Calculations with PBE in SIESTA provided the effective electron mass, effective hole mass and density of 7 crystals that contain sodium, which are listed in the table below.

```
crystal              electron mass (mₑ)  hole mass (mₑ)  density (g/cm³)
Na3LiH4 (Pm-3m)                    0.65            1.01             1.29
Na3AsS4 (P-42_1c)                  0.64            1.02             2.47
NaS (P6_3/mmc)                     0.50            0.99             2.01
Na2TaNbS6 (R3)                     0.49            0.92             3.88
CsRbNa4B2O6 (Pmm2)                 0.44            2.55             3.48
NaLiLa2Se4 (P4/mmm)                0.44            0.86             4.67
Na3CuI4 (R-3m)                     0.26            1.51             4.29
```

The table shows a tendency for the effective electron mass to be smaller in crystals whose density is higher. One counterexample is Na3AsS4, whose density of 2.47 g/cm³ is higher than that of NaS (2.01 g/cm³). Its effective electron mass of 0.64 mₑ is nevertheless larger than the 0.50 mₑ found for NaS. Among these crystals, NaLiLa2Se4 has the highest density, at 4.67 g/cm³, and Na3LiH4 the lowest, at 1.29 g/cm³.